# Computed surface energy and work function, films with (11-20) faces that contain arsenic

Here we list 17 films with (11-20) faces that contain arsenic together with their surface energy and work function. The values are results of PBEsol calculations that we run in VASP 6.6.1.

\begin{tabular}{lrrrr}
\hline
crystal & crystal structure & film & surface energy (J/m²) & work function (eV) \\
\hline
Ni2AsP(11-20) & P-6m2 & 8.7 Å & 1.19 & 5.1 \\
AlB4As5(11-20) & R3m & 5.3 Å & 1.18 & 5.4 \\
SrPdAs(11-20) & P6\_3/mmc & 4.2 Å & 1.04 & 3.8 \\
Mn2BiAs(11-20) & P-6m2 & 7.6 Å & 0.96 & 4.4 \\
Ca2Y2As2C(11-20) & P-6m2 & 6.2 Å & 0.92 & 3.5 \\
EuAl2GaAs(11-20) & P3m1 & 4.2 Å & 0.85 & 3.7 \\
Ba2AuPtAs2(11-20) & P-6m2 & 6.6 Å & 0.82 & 3.4 \\
AsP(11-20) & R3m & 21.8 Å & 0.80 & 4.9 \\
Al4SbAsP2(11-20) & R3m & 6.0 Å & 0.80 & 5.2 \\
ZnGeAsP(11-20) & R3m & 5.9 Å & 0.75 & 5.2 \\
GaBAs2(11-20) & R3m & 5.5 Å & 0.73 & 5.1 \\
AlB2AsP2(11-20) & P3m1 & 10.0 Å & 0.71 & 4.6 \\
ZnGeAs2(11-20) & R3m & 6.0 Å & 0.63 & 5.1 \\
Li2AlCuAs2(11-20) & R3m & 6.2 Å & 0.58 & 4.1 \\
SbAs(11-20) & R3m & 18.3 Å & 0.56 & 4.5 \\
Cu2AsBr(11-20) & P3m1 & 8.9 Å & 0.12 & 5.0 \\
AuAsTe2(11-20) & P3m1 & 9.4 Å & 0.10 & 4.5 \\
\hline
\end{tabular}

AlB4As5(11-20) shows the largest work function in the table, at 5.4 eV, while Ba2AuPtAs2(11-20) has the smallest, at 3.4 eV. We find no clear link between surface energy and work function in these data. A mean work function of 5.0 eV holds for the 5 crystals that contain phosphorus, against 4.4 eV for the remaining ones.